I've put the densities of states near the Fermi level of 12 crystals that contain oxygen into the table below. The figures come from PBEsol+U calculations run in VASP. I should mention that the crystal structures were relaxed beforehand with PBEsol, not with the method used here. The mean atomic mass follows from the formula alone and needs no calculation of this kind.

```
crystal,structure,mean atomic mass (u),DOS within 0.2 eV of the Fermi level (states/eV per atom)
FeHgPb2O4,P4/mmm,91.9,0.066
Sr2VAlO6,P4/mmm,34.9,0.084
CuHgPb2O4,P4/mmm,92.8,0.103
La2VNiO6,P4/mmm,48.3,0.232
Sr2NbRuO6,P4/mmm,46.5,0.280
WMoO4,Cmmm,57.3,0.289
Ti2CO,R-3m,30.9,0.396
CoPdTeO,R3m,77.2,0.465
La2CrNiO6,R-3,48.5,0.497
Ti4In2CO,P-3m1,56.1,0.515
TiVO4,I-4m2,27.1,0.521
RuBiO3,cubic perovskite,71.6,0.722
```

The density of states near the Fermi level ranges from 0.066 states/eV per atom for FeHgPb2O4 up to 0.722 states/eV per atom for RuBiO3. The density of states near the Fermi level and the mean atomic mass seem to vary quite independently of each other in these crystals. Although Ti4In2CO and TiVO4 share nearly the same density of states near the Fermi level, 0.515 states/eV per atom against 0.521 states/eV per atom, the mean atomic mass of Ti4In2CO is 56.1 u and that of TiVO4 is 27.1 u, a clear difference.